Computed density, formation energy and volume per atom of crystals of space group R3m

We calculated the density, formation energy and volume per atom of 15 crystals of space group R3m with r2SCAN in VASP 6.6.1. The table gives the values. The mean atomic mass was derived from the formula of each crystal rather than calculated.

```json
[
  {"crystal": "MgZn3O4", "density (g/cm³)": 4.98, "formation energy (eV/atom)": -1.966, "volume per atom (Å³)": 11.85, "mean atomic mass (u)": 35.56},
  {"crystal": "CoNiSi3Ge", "density (g/cm³)": 5.78, "formation energy (eV/atom)": -0.304, "volume per atom (Å³)": 13.14, "mean atomic mass (u)": 45.75},
  {"crystal": "Al2GaIn2P5", "density (g/cm³)": 3.76, "formation energy (eV/atom)": -0.519, "volume per atom (Å³)": 22.44, "mean atomic mass (u)": 50.82},
  {"crystal": "Ga4As2PN", "density (g/cm³)": 5.12, "formation energy (eV/atom)": -0.286, "volume per atom (Å³)": 19.20, "mean atomic mass (u)": 59.21},
  {"crystal": "Si5Ge6Sn3", "density (g/cm³)": 4.57, "formation energy (eV/atom)": 0.096, "volume per atom (Å³)": 24.19, "mean atomic mass (u)": 66.60},
  {"crystal": "Ga4As3P", "density (g/cm³)": 5.02, "formation energy (eV/atom)": -0.466, "volume per atom (Å³)": 22.09, "mean atomic mass (u)": 66.83},
  {"crystal": "Al2Ga2SbAs3", "density (g/cm³)": 4.59, "formation energy (eV/atom)": -0.421, "volume per atom (Å³)": 24.42, "mean atomic mass (u)": 67.49},
  {"crystal": "MgCdSe2", "density (g/cm³)": 4.45, "formation energy (eV/atom)": -1.108, "volume per atom (Å³)": 27.52, "mean atomic mass (u)": 73.66},
  {"crystal": "Ga2In3As5", "density (g/cm³)": 5.44, "formation energy (eV/atom)": -0.387, "volume per atom (Å³)": 26.21, "mean atomic mass (u)": 85.85},
  {"crystal": "Cu2AgSn", "density (g/cm³)": 9.29, "formation energy (eV/atom)": 0.125, "volume per atom (Å³)": 15.80, "mean atomic mass (u)": 88.42},
  {"crystal": "Sr2CdPt", "density (g/cm³)": 5.50, "formation energy (eV/atom)": -0.555, "volume per atom (Å³)": 36.44, "mean atomic mass (u)": 120.68},
  {"crystal": "Ba2AuN", "density (g/cm³)": 7.18, "formation energy (eV/atom)": -0.710, "volume per atom (Å³)": 28.07, "mean atomic mass (u)": 121.41},
  {"crystal": "Ag3Au3Sn2", "density (g/cm³)": 12.41, "formation energy (eV/atom)": -0.022, "volume per atom (Å³)": 19.26, "mean atomic mass (u)": 143.99},
  {"crystal": "Cs3RbAu7Sn2", "density (g/cm³)": 8.55, "formation energy (eV/atom)": -0.419, "volume per atom (Å³)": 31.37, "mean atomic mass (u)": 161.57},
  {"crystal": "LaCe2Ir9", "density (g/cm³)": 16.43, "formation energy (eV/atom)": -0.640, "volume per atom (Å³)": 18.10, "mean atomic mass (u)": 179.09}
]
```

LaCe2Ir9 gave the highest density of all the crystals listed (16.43 g/cm³), and Al2GaIn2P5 gave the lowest density (3.76 g/cm³). The mean atomic mass and the density mostly rose together: crystals with a higher mean atomic mass generally showed a higher density. Comparing MgCdSe2 with CoNiSi3Ge went against the tendency: the mean atomic mass of MgCdSe2 was higher (73.66 u against 45.75 u), yet its density was lower (4.45 g/cm³ against 5.78 g/cm³). Although the atoms of MgCdSe2 were heavier, it was the less dense of the two because they took up more room, with a volume per atom of 27.52 Å³ against 13.14 Å³ for CoNiSi3Ge. Splitting the table gave a mean density of 9.38 g/cm³ for the 3 crystals that contain gold and of 6.24 g/cm³ for the rest.